Results for crystals that contain carbon: maximum zone-centre phonon frequency without LO shift and volume per atom

We calculate maximum zone-centre phonon frequency without LO shift and volume per atom for 8 crystals that contain carbon with MACE-MPA-0, running MACE, and list the results below. We take the mean atomic mass from the formula, not from the calculations.

```
crystal   structure  max. phonon at Γ, no LO shift (cm⁻¹)  mean atomic mass (u)  volume per atom (Å³)
V2C       CdI2 type                                558.21                    38                  10.9
TaNbWC3        P3m1                                592.63                    82                  11.0
LaScB6C6        R3m                               1167.85                    23                   9.6
Ta3W3C5          Cm                                642.52                   105                  11.6
Si5SnC6          R3                                801.14                    28                  11.4
TiV2C2         R-3m                                630.75                    35                  10.7
Zr3CN2        P-3m1                                547.80                    52                  12.5
Ta2NbCN2       Amm2                                567.50                    82                  11.6
```

The table shows the mean atomic mass mostly following the volume per atom: larger volume per atom, higher mean atomic mass. Not every pair follows the pattern. For Si5SnC6 and V2C, the volumes per atom are 11.4 Å³ and 10.9 Å³, so Si5SnC6 has the larger volume per atom, yet the mean atomic masses are 28 u and 38 u, and the mean atomic mass of Si5SnC6 is the lower one. V2C and TaNbWC3 have nearly the same volume per atom (10.9 Å³ and 11.0 Å³), but their mean atomic mass differs clearly: 38 u against 82 u. Among these crystals, Zr3CN2 shows the largest volume per atom (12.5 Å³), while LaScB6C6 shows the smallest (9.6 Å³).

Calculations of this kind leave open whether every crystal here can be made. Some of them exist only on paper.